### Results for crystals that contain copper: mean nearest-neighbour distance, formation energy and density

For 19 crystals that contain copper, the mean nearest-neighbour distance, formation energy and density were calculated with SevenNet-l3i5, using SevenNet. The values are collected below. The mean atomic mass is not a calculated result. It follows directly from the formula.

| crystal | structure | mean nearest-neighbour distance (Å) | formation energy (eV/atom) | density (g/cm³) | mean atomic mass (u) |
|---|---|---|---|---|---|
| Mg4Cu3O7 | R-3m | 2.117 | -1.6943 | 5.0 | 28.6 |
| MgZn3Cu2O6 | R3 | 1.983 | -1.2407 | 5.0 | 37.0 |
| TiCu | R-3m | 2.747 | 0.1547 | 6.2 | 55.7 |
| ScAlCu2O4 | C2/m | 1.896 | -2.1788 | 4.7 | 32.9 |
| Sr2CuAuO4 | C2/m | 2.106 | -1.5775 | 6.6 | 62.5 |
| CeYCu4Si2Ge2 | P4mm | 2.533 | -0.5515 | 6.8 | 68.5 |
| Al2CuIr | Cmme | 2.574 | -0.6811 | 9.5 | 77.4 |
| CoNi2Cu | F-43m | 2.427 | 0.1386 | 9.1 | 60.0 |
| Al3CoCu2 | Fmm2 | 2.430 | -0.1804 | 5.5 | 44.5 |
| Cu2Pt2TeS3 | I4/mmm | 2.516 | 0.0335 | 9.0 | 92.6 |
| CaCu5 | P6/mmm | 2.573 | -0.1210 | 6.5 | 59.6 |
| CoCu | P-3m1 | 2.484 | 0.0249 | 8.9 | 61.2 |
| Al5Cu3Pt2 | P4/mmm | 2.613 | -0.5255 | 8.6 | 71.6 |
| Ba2CuTe3 | P-6 | 2.801 | -0.9349 | 4.1 | 120.2 |
| CuW | P4/mmm | 2.709 | 0.4526 | 14.6 | 123.7 |
| LaYCu2Sb4 | P4mm | 2.917 | -0.6782 | 7.3 | 105.2 |
| NaAl2CuO4 | P-6m2 | 1.928 | -2.1699 | 3.9 | 25.6 |
| Y4InCu3 | Im-3m | 3.099 | -0.2758 | 6.0 | 82.6 |
| Al6CoCu4Ir | P2/m | 2.480 | -0.3276 | 6.7 | 55.6 |

Crystals with a higher mean atomic mass mostly have a larger mean nearest-neighbour distance as well, though not in every case. This does not hold for Cu2Pt2TeS3 against TiCu. With 92.6 u its mean atomic mass is higher than the 55.7 u of TiCu, but its mean nearest-neighbour distance is smaller: 2.516 Å compared with 2.747 Å. The largest mean nearest-neighbour distance in the set belongs to Y4InCu3 at 3.099 Å, the smallest to ScAlCu2O4 at 1.896 Å.